## A table of mean nearest-neighbour distance and band gap for films that contain bismuth

For 10 films that contain bismuth, the mean nearest-neighbour distance and band gap were calculated with r2SCAN, using the unnamed plane-wave code. The results are gathered in the table below.

| crystal | crystal structure | film | mean nearest-neighbour distance (Å) | band gap (eV) |
|---|---|---|---|---|
| NaBiS2(11-20) | R-3m | 8.1 Å | 2.62 | 2.177 |
| GaInBiAs(11-20) | R3m | 8.8 Å | 2.56 | 0.816 |
| AgPtBi2(10-10) | P-3m1 | 7.7 Å | 2.79 | 0.000 |
| Ti2TaBi(110) | – | 12 Å, Bi at the surface | 2.80 | 0.000 |
| GeBi2(11-20) | – | 14 Å, Ge at the surface | 2.76 | 0.000 |
| Bi2As(11-20) | – | 14 Å, As at the surface | 2.71 | 0.000 |
| Th2Pb3Bi3(111) | – | 11 Å, Bi at the surface | 3.32 | 0.000 |
| Ti10Ta5Bi3Sb2(110) | – | 12 Å, Sb at the surface | 2.80 | 0.000 |
| SnBi2(11-20) | – | 14 Å, Sn at the surface | 3.01 | 0.000 |
| Pt2Bi3Sb(0001) | R-3 | 7.9 Å | 2.83 | 0.000 |

There is a tendency in the table for the mean nearest-neighbour distance to be smaller where the band gap is larger. An exception is NaBiS2(11-20). Its band gap (2.177 eV) is larger than that of GaInBiAs(11-20) (0.816 eV), while its mean nearest-neighbour distance (2.62 Å) is larger than that of GaInBiAs(11-20) (2.56 Å). The mean nearest-neighbour distance ranges from 2.56 Å for GaInBiAs(11-20) to 3.32 Å for Th2Pb3Bi3(111).